Calculated c-axis Drude plasma energy and formation energy of crystals of space group R-3m

We calculated the c-axis Drude plasma energy and formation energy of 10 crystals of space group R-3m. The calculations used PBE and were run in VASP. The mean atomic mass comes from the formula, not from the calculations.

```json
[
  {"crystal": "AgBi2", "c-axis Drude plasma energy (eV)": 6.36, "formation energy (eV/atom)": 0.132, "mean atomic mass (u)": 175},
  {"crystal": "TaNbGe2", "c-axis Drude plasma energy (eV)": 4.51, "formation energy (eV/atom)": 0.006, "mean atomic mass (u)": 105},
  {"crystal": "Ga2Ag", "c-axis Drude plasma energy (eV)": 8.02, "formation energy (eV/atom)": 0.016, "mean atomic mass (u)": 82},
  {"crystal": "AlAg", "c-axis Drude plasma energy (eV)": 7.15, "formation energy (eV/atom)": -0.047, "mean atomic mass (u)": 67},
  {"crystal": "HfTiB2", "c-axis Drude plasma energy (eV)": 5.94, "formation energy (eV/atom)": -0.351, "mean atomic mass (u)": 62},
  {"crystal": "Ti5Co", "c-axis Drude plasma energy (eV)": 3.49, "formation energy (eV/atom)": -0.099, "mean atomic mass (u)": 50},
  {"crystal": "AlCu", "c-axis Drude plasma energy (eV)": 7.31, "formation energy (eV/atom)": -0.120, "mean atomic mass (u)": 45},
  {"crystal": "AlCo", "c-axis Drude plasma energy (eV)": 5.28, "formation energy (eV/atom)": -0.250, "mean atomic mass (u)": 43},
  {"crystal": "Al2AsP", "c-axis Drude plasma energy (eV)": 5.15, "formation energy (eV/atom)": -0.274, "mean atomic mass (u)": 40},
  {"crystal": "Al4Ni", "c-axis Drude plasma energy (eV)": 8.06, "formation energy (eV/atom)": -0.187, "mean atomic mass (u)": 33}
]
```

The highest c-axis Drude plasma energy belongs to Al4Ni, at 8.06 eV. The lowest belongs to Ti5Co, at 3.49 eV. Here the c-axis Drude plasma energy and the formation energy seem unrelated. Neither tracks the other in a clear way. The 3 crystals that contain silver have a mean c-axis Drude plasma energy of 7.18 eV. The others have a mean of 5.68 eV.